Calculated gap between filled and empty levels and maximum atomic spin moment of point defects in crystals that contain lithium

Calculations with PBE, run in CP2K 2026.2, supply the gap between filled and empty levels and maximum atomic spin moment of the 10 point defects in crystals that contain lithium in the table. All calculations start from structures that PBEsol had already relaxed.

\begin{tabular}{lrrrr}
\hline
crystal & crystal structure & defect & gap between filled and empty levels (eV) & max. spin moment of an atom (μB) \\
\hline
Li2BiAsO6 & R3 & Sn-doped, cell of 40 atoms & 0.0 & 0.100 \\
LiCrPBr & P3m1 & Se-doped, cell of 36 atoms & 0.0 & 3.390 \\
Li2TaNbO6 & R3 & Ta vacancy, cell of 39 atoms & 0.0 & 1.021 \\
NaLiNb2O6 & R3 & Li vacancy, cell of 39 atoms & 0.0 & 0.098 \\
Li6MgCl8 & Fm-3m & Cl vacancy (5-fold site), cell of 29 atoms & 0.4 & 0.533 \\
LiI & wurtzite & Se-doped, cell of 36 atoms & 0.4 & 0.824 \\
Li6ZnCl8 & Fm-3m & Cl interstitial, cell of 31 atoms & 0.5 & 0.528 \\
Cs2LiInCl6 & Fm-3m & 8.33\% O & 0.6 & 0.943 \\
LiCl & Immm & Cl interstitial, +1.6\% biaxial strain in the (110) plane, cell of 33 atoms & 0.7 & 0.431 \\
LiBO2 & P2\_1/c & B vacancy, cell of 31 atoms & 1.1 & 0.524 \\
\hline
\end{tabular}

- Knowing the maximum atomic spin moment of a crystal here tells little about its gap between filled and empty levels.
- For the Cl vacancy in Li6MgCl8 the maximum atomic spin moment is 0.533 μB and for the B vacancy in LiBO2 it is 0.524 μB, almost the same, but the gap between filled and empty levels reaches 0.4 eV and 1.1 eV respectively.
- Se-doped LiCrPBr has the largest maximum atomic spin moment in the table, 3.390 μB, and the Li vacancy in NaLiNb2O6 the smallest, 0.098 μB.